For 9 films that contain arsenic, the table gives electron affinity and minimum direct gap. Everything in it was computed with optB86b-vdW in VASP. The structures themselves come from an earlier relaxation with PBEsol, not with the method used here.

```
crystal               crystal structure                     film  electron affinity (eV)  minimum direct gap (eV)
LiAsSe2(110)                       C2/m                    5.4 Å                     4.8                      0.4
Ga2AsN(11-20)                      P3m1                    7.1 Å                     4.5                      0.6
GaInAsN(11-20)                     P3m1                    5.6 Å                     4.8                      0.8
AlTlAsP(11-20)                     P3m1                    8.2 Å                     4.3                      1.0
AlInAs2(11-20)                      R3m                   12.5 Å                     4.2                      1.1
Al6SbAsP4(100)                        –   8 Å, Sb at the surface                     4.4                      1.5
Al3AsP2(100)                          –   8 Å, As at the surface                     4.5                      1.6
Al6AsP4N(100)                         –    8 Å, N at the surface                     4.1                      1.6
Zn7Al7As2P5S7(11-20)                  –  13 Å, As at the surface                     4.1                      2.1
```

- The largest minimum direct gap here belongs to Zn7Al7As2P5S7(11-20), at 2.1 eV. The smallest minimum direct gap belongs to LiAsSe2(110), at 0.4 eV.
- As a rule, a larger electron affinity goes along with a smaller minimum direct gap in this table, though it doesn't hold for every pair.
- One exception is Al3AsP2(100) compared with AlTlAsP(11-20): the electron affinity of Al3AsP2(100) is larger (4.5 eV against 4.3 eV), but its minimum direct gap is larger, at 1.6 eV against 1.0 eV.
- The 6 crystals that contain aluminium have a mean minimum direct gap of 1.5 eV. The rest come to 0.6 eV.